Calculated effective electron mass, formation energy and minimum direct gap for a set of crystals that contain yttrium

Tabulated are calculated effective electron mass, formation energy and minimum direct gap (PBEsol, Quantum ESPRESSO) for 11 crystals that contain yttrium.

| crystal | structure | electron mass (mₑ) | formation energy (eV/atom) | minimum direct gap (eV) |
|---|---|---|---|---|
| YInN2 | R3m | 0.136 | -0.7717 | 0.9 |
| Y3AlGa2N6 | Cm | 0.248 | -1.1194 | 1.9 |
| YAl4GaN6 | Cm | 0.267 | -1.2540 | 2.9 |
| YAl2GaO6 | R3 | 0.384 | -2.8677 | 4.4 |
| YScInN3 | C2/m | 0.398 | -1.2196 | 1.5 |
| LaYSe3 | P3m1 | 0.507 | -1.8519 | 1.6 |
| KYS2 | R-3m | 0.542 | -1.9518 | 2.9 |
| YAl2N3 | Cmc2_1 | 0.590 | -1.5386 | 2.4 |
| Y2ZrPbO6 | R32 | 0.929 | -2.8482 | 1.9 |
| YAlO3 | R-3c | 1.050 | -3.4140 | 5.1 |
| Ba3Y2O6 | I4/mmm | 1.291 | -3.0334 | 2.6 |

The minimum direct gap is largest for YAlO3, at 5.1 eV, and smallest for YInN2, at 0.9 eV. Where the minimum direct gap is larger, the formation energy is usually lower. An exception is YAl4GaN6: its minimum direct gap is larger than that of Y2ZrPbO6 (2.9 eV against 1.9 eV), yet its formation energy is higher (-1.2540 eV/atom against -2.8482 eV/atom). Averaged over the 4 crystals that contain oxygen, the minimum direct gap is 3.5 eV. The remaining crystals average 2.0 eV.